The table below lists 7 films with (11-20) faces with their electron affinity, ionisation energy and band gap. All values were calculated with RPBE+D3 in VASP. All calculations start from structures relaxed beforehand with PBE.

| crystal | crystal structure | film | electron affinity (eV) | ionisation energy (eV) | band gap (eV) |
|---|---|---|---|---|---|
| K4BeAsP(11-20) | R3m | 11.3 Å | 2.031 | 2.588 | 0.56 |
| Al3AsP2(11-20) | P3m1 | 3.9 Å | 3.626 | 5.835 | 2.21 |
| CdTe(11-20) | wurtzite | 9.3 Å | 3.704 | 5.369 | 1.67 |
| AlInAsP(11-20) | R3m | 8.2 Å | 3.820 | 5.234 | 1.41 |
| CdHgTeS(11-20) | – | 8 Å, Te at the surface | 3.984 | 4.795 | 0.81 |
| CdHgSeS(11-20) | – | 8 Å, Se at the surface | 4.352 | 5.461 | 1.11 |
| CdHgS2(11-20) | – | 8 Å, S at the surface | 4.503 | 5.736 | 1.23 |

The ionisation energy is highest for Al3AsP2(11-20) (5.835 eV) and lowest for K4BeAsP(11-20) (2.588 eV). Crystals with a higher ionisation energy mostly have a larger band gap as well.

CdHgSeS(11-20) and AlInAsP(11-20) go against this tendency. With an ionisation energy of 5.461 eV, CdHgSeS(11-20) is above AlInAsP(11-20) (5.234 eV), while the band gap of CdHgSeS(11-20), 1.11 eV, is smaller than that of AlInAsP(11-20), 1.41 eV. A similar ionisation energy does not guarantee a similar band gap. Al3AsP2(11-20) and CdHgS2(11-20) have 5.835 eV and 5.736 eV, but 2.21 eV and 1.23 eV.